Point defects in crystals that contain sulfur: gap between filled and empty levels and outward shift of the neighbours

This table holds 7 point defects in crystals that contain sulfur. Each row gives the gap between filled and empty levels and outward shift of the neighbours, calculated with rev-vdW-DF2 in VASP.

| crystal | crystal structure | defect | gap between filled and empty levels (eV) | mean outward shift of neighbours (Å) |
|---|---|---|---|---|
| Mo2TeSeS2 | P3m1 | S vacancy (site 2 of 2), cell of 23 atoms | 0.0 | -0.01 |
| PtSnSe2S2 | P3m1 | Pt-on-Se antisite (next to 3 Pt), cell of 24 atoms | 0.0 | -0.18 |
| WMoS4 | P-6m2 | Mo-on-S antisite (next to 3 Mo), −1% biaxial strain in the (0001) plane, cell of 24 atoms | 0.0 | -0.03 |
| BiSI | Pnma | Bi vacancy, cell of 23 atoms | 0.1 | -0.99 |
| SnSeS | P3m1 | S vacancy, cell of 26 atoms | 0.3 | 0.08 |
| WS2 | P6_3/mmc | S vacancy, cell of 23 atoms | 0.4 | -0.04 |
| W2Se3S | P3m1 | S-on-Se antisite (site 2 of 3), cell of 24 atoms | 0.9 | -0.02 |

The outward shift of the neighbours neither rises nor falls in any clear way with the gap between filled and empty levels here. The outward shift of the neighbours of the S vacancy in SnSeS is 0.08 Å. This is the largest value here. The smallest value belongs to the Bi vacancy in BiSI, at -0.99 Å.